Films with (110) faces and their mean nearest-neighbour distance and surface energy

This table covers 8 films with (110) faces. It shows the mean nearest-neighbour distance and surface energy of each. The values were computed with PET-OMAD-S, using UPET 0.3.1.

| crystal | crystal structure | film | mean nearest-neighbour distance (Å) | surface energy (J/m²) |
|---|---|---|---|---|
| CsI(110) | CsCl type | 15.9 Å | 3.860 | 0.1 |
| ZrHfN2(110) | P4/mmm | 11.3 Å | 2.222 | 1.4 |
| InAs(110) | zinc blende | 10.7 Å | 2.623 | 0.5 |
| WSi2(110) | I4/mmm | 4.6 Å | 2.524 | 2.3 |
| ScN(110) | rock salt | 11.1 Å | 2.152 | 2.9 |
| CsCl(110) | CsCl type | 5.6 Å | 3.418 | 0.2 |
| Cu(110) | fcc | 8.8 Å | 2.456 | 2.0 |
| MoB4(110) | Immm | 7.6 Å | 1.833 | 2.3 |

The surface energy ranges from 0.1 J/m² to 2.9 J/m². The low end is CsI(110). The high end is ScN(110). The surface energy mostly falls as the mean nearest-neighbour distance grows. A few crystals may break this pattern. Compare WSi2(110) with ZrHfN2(110). The mean nearest-neighbour distance is larger for WSi2(110), at 2.524 Å against 2.222 Å. The surface energy of WSi2(110), 2.3 J/m², is nevertheless higher than that of ZrHfN2(110), 1.4 J/m².